Below are 12 sheets that contain germanium. The band gap, layer spacing and mean nearest-neighbour distance in the table come from rev-vdW-DF2 calculations run in VASP.

```
crystal,form,band gap (eV),layer spacing (Å),mean nearest-neighbour distance (Å)
GeC,"parallel, C over a hollow",1.60,3.54,1.866
GeS,5 layers,1.24,5.27,2.451
GeSnSeS,3 layers,0.61,5.47,2.566
GeSe2,2 layers,0.00,6.05,2.585
GeSn2Se6,2 layers,0.19,6.06,2.660
GePbTeC,2 layers,0.00,9.13,2.289
GeSnPCl,2 layers,1.00,10.56,2.525
Ge5Sn3Se4S4,2 layers,0.38,11.11,2.538
GeSb2Se4,"turned 180°, Se over Ge",0.00,13.30,2.787
ScGeSbTe4,2 layers,0.22,13.76,2.932
GeBiSbTe4,"turned 180°, Te over a deeper Te",0.00,14.16,3.005
Ge2Sb2S5,"parallel, S over a deeper S",0.47,15.46,2.687
```

There is a tendency for the layer spacing to be larger where the mean nearest-neighbour distance is larger. The trend breaks for GeSnSeS and GePbTeC. Although GeSnSeS has the larger mean nearest-neighbour distance of the two (2.566 Å and 2.289 Å), its layer spacing is smaller, at 5.47 Å against 9.13 Å. The trend also fails for GeSe2 and GeSnPCl. For GeSe2 the mean nearest-neighbour distance is 2.585 Å, against 2.525 Å for GeSnPCl, so its mean nearest-neighbour distance is larger. Its layer spacing, however, is smaller: 6.05 Å compared with 10.56 Å.